### Calculated band gap, electron affinity and ionisation energy for films with (010) faces

Listed below are 11 films with (010) faces together with their band gap, electron affinity and ionisation energy. All values were obtained from PBEsol calculations performed in the unnamed code.

```
crystal           crystal structure                     film  band gap (eV)  electron affinity (eV)  ionisation energy (eV)
Li2O(010)                      Pnma                    7.7 Å          2.703                     1.2                   3.929
InTlI2(010)                       –  12 Å, Tl at the surface          1.281                     2.9                   4.180
Al2Ga3InSb6(010)                 Cm                   13.1 Å          0.532                     4.1                   4.616
AlGaIn4As6(010)                  Cm                   18.9 Å          0.515                     4.3                   4.854
Ge7C(010)                        Cm                    3.8 Å          0.636                     4.3                   4.921
Zn4CdTeSe4(010)                Imm2                    6.2 Å          1.114                     3.9                   4.979
Ga2HgSe2(010)                  C2/m                    5.6 Å          0.737                     4.4                   5.181
AlGa2In2P5(010)                  Cm                    6.0 Å          0.452                     4.9                   5.386
AlGa3P2N2(010)                   Cm                    5.3 Å          0.841                     4.6                   5.401
HfTiSe4(010)                     Pc                   12.9 Å          0.550                     5.2                   5.745
CaZrS3(010)                    Pnma                    3.7 Å          2.119                     4.1                   6.204
```

Across the table, the electron affinity mostly falls as the band gap rises, though not in every case. AlGa3P2N2(010) and Al2Ga3InSb6(010) run against the tendency: with a band gap of 0.841 eV against 0.532 eV, AlGa3P2N2(010) has the larger band gap, whereas its electron affinity, 4.6 eV against 4.1 eV, is larger.